This report covers 12 films with (100) faces. For each of them I calculated the work function and density of states near the Fermi level with LDA in VASP 6.6.1, and the table gives the values. For the structures I used geometries previously relaxed with PBEsol.

```
crystal        crystal structure                     film  work function (eV)  DOS within 0.2 eV of the Fermi level (states/eV per atom)
SrRu2As2(100)             I4/mmm                    4.2 Å                 4.6                                                      0.850
Al2CuAu(100)              P2_1/m                    6.2 Å                 4.6                                                      0.337
ZrTiSi2(100)              Pmn2_1                    3.7 Å                 4.3                                                      0.777
NiSi(100)                   Pnma                    5.1 Å                 5.1                                                      0.750
Ni4SiGe(100)              Pmn2_1                    7.5 Å                 5.2                                                      0.658
LiMgPb2(100)                   –  11 Å, Li at the surface                 3.8                                                      0.534
MgInPb2(100)                   –  11 Å, In at the surface                 4.2                                                      0.424
TiWO4(100)                  Pmma                    3.9 Å                 4.9                                                      0.209
CaZn2Ge2(100)             P4/nmm                    6.3 Å                 4.4                                                      0.427
PdSe2(100)                  Pa-3                   12.4 Å                 5.1                                                      0.467
Mn2FeSn(100)                Ama2                    4.2 Å                 4.8                                                      1.299
AuRuGe2(100)              Pmn2_1                    3.7 Å                 4.9                                                      0.858
```

The values of work function do not follow the density of states near the Fermi level in any obvious way. Of the crystals in the table, Ni4SiGe(100) has the largest work function (5.2 eV) and LiMgPb2(100) the smallest work function (3.8 eV).